# Crystals that contain arsenic: volume per atom, bulk modulus and shear modulus

This table holds volume per atom, bulk modulus and shear modulus of 16 crystals that contain arsenic. None of it is measured. I calculated everything with SevenNet-0 in SevenNet 0.13.0.

```
crystal           volume per atom (Å³)  bulk modulus (GPa)  shear modulus (GPa)
Ge3As4 (Fd-3m)                   23.01                65.8                    4
CaInAsSe (R3m)                   32.92                34.8                    8
In5Sb2As3 (Imm2)                 32.26                39.2                   14
In3SbAs2 (Cm)                    31.82                39.6                   14
MgGeAs2 (I-42d)                  25.53                48.8                   15
GaIn4Sb2As3 (Cm)                 30.95                41.9                   15
Ga3InSb2As2 (Cm)                 28.27                43.3                   17
In7As6P (R3m)                    29.11                42.3                   17
In3AsPN (Imm2)                   23.54                60.5                   18
Al2In3As5 (Cm)                   27.01                50.5                   22
Al3SbAs2 (Cm)                    25.46                60.3                   25
LaAs (NiAs type)                 30.02                58.6                   25
Y4ZnAs4O (P-43m)                 22.68                60.3                   32
Co2SbAs (Cm)                     15.48               134.8                   40
KAsO2 (R-3m)                     14.42                91.4                   43
Ta3AsP2 (Imm2)                   16.60               178.0                   61
```

Crystals with a higher bulk modulus mostly have a higher shear modulus too. Compare Ge3As4 and Ga3InSb2As2. The bulk modulus of Ge3As4 is higher (65.8 GPa against 43.3 GPa), but its shear modulus, 4 GPa, is lower than that of Ga3InSb2As2, 17 GPa. Ta3AsP2 has the highest shear modulus in the table, 61 GPa. Ge3As4 has the lowest, 4 GPa. 8 crystals contain indium. Their shear modulus averages 16 GPa, against 31 GPa for the remaining ones.